### Calculated density and mean nearest-neighbour distance of crystals of three elements

For 10 crystals of three elements, I ran r2SCAN calculations in the unnamed code and collected the density and mean nearest-neighbour distance in the table below. The calculations do not produce the mean atomic mass. It is taken from the formula.

```
crystal    structure  mean atomic mass (u)  density (g/cm³)  mean nearest-neighbour distance (Å)
YAl2N3        P2_1/m                    31            4.741                               2.0198
Ge2SiN4          R3m                    33            5.828                               1.8632
Mg4Cd3O7        R-3m                    39            5.944                               2.2018
Gd2Ti2O7       Fd-3m                    47            6.580                               2.0299
ZrHf3O8         Pmm2                    63            9.373                               2.0615
Ag2BrCl       P4/mmm                    83            6.027                               2.8245
Ta2Nb2C3         R3m                    83           11.172                               2.1951
AgAsSe2         R-3m                    85            6.601                               2.7534
Ni3Ir5Ge4       Pmm2                   119           14.565                               2.4551
ZnCd2Pt         Pmm2                   121           11.661                               2.7835
```

Of all entries, Ni3Ir5Ge4 has the highest density (14.565 g/cm³), while the density of YAl2N3 is lowest (4.741 g/cm³). There is a tendency for the density to be higher where the mean atomic mass is higher. Compare Ag2BrCl with ZrHf3O8: at 83 u against 63 u, the mean atomic mass of Ag2BrCl is higher, while its density of 6.027 g/cm³ is lower than the 9.373 g/cm³ of ZrHf3O8. The heavier atoms of Ag2BrCl would raise its density, but its volume per atom is 22.806 Å³ against 11.142 Å³ for ZrHf3O8. Density is the ratio of the two quantities, and the volume difference outweighs the mass difference.